Each of the 9 films with (10-10) faces that contain germanium in the table has its density of states near the Fermi level and mean nearest-neighbour distance from a calculation with PBE, run in VASP.

| crystal | crystal structure | film | DOS within 0.2 eV of the Fermi level (states/eV per atom) | mean nearest-neighbour distance (Å) |
|---|---|---|---|---|
| TiPdGe(10-10) | P-62m | 3.8 Å | 1.31 | 2.573 |
| Ni2Ge3(10-10) | P-3m1 | 3.5 Å | 0.82 | 2.339 |
| Ni2Ge(10-10) | P6_3/mmc | 14.0 Å | 0.72 | 2.384 |
| FeGe(10-10) | P6/mmm | 5.7 Å | 0.64 | 2.421 |
| Cr3GeSb2(10-10) | – | 10 Å, Ge at the surface | 0.63 | 2.623 |
| GePb2C(10-10) | P6_3mc | 7.1 Å | 0.50 | 2.439 |
| Mg5Ge(10-10) | R32 | 6.3 Å | 0.46 | 2.814 |
| Cr3Ge3Te4S2(10-10) | – | 11 Å, S at the surface | 0.35 | 2.609 |
| CrGeTe2(10-10) | – | 11 Å, Te at the surface | 0.35 | 2.825 |

As a rule, though not without exceptions, a higher density of states near the Fermi level goes with a smaller mean nearest-neighbour distance in this table. Compare TiPdGe(10-10) with Ni2Ge(10-10): a higher density of states near the Fermi level for TiPdGe(10-10) (1.31 states/eV per atom against 0.72 states/eV per atom) comes with a larger mean nearest-neighbour distance (2.573 Å against 2.384 Å). Among the 3 crystals that contain chromium, the mean density of states near the Fermi level is 0.44 states/eV per atom. The other crystals give a mean of 0.74 states/eV per atom.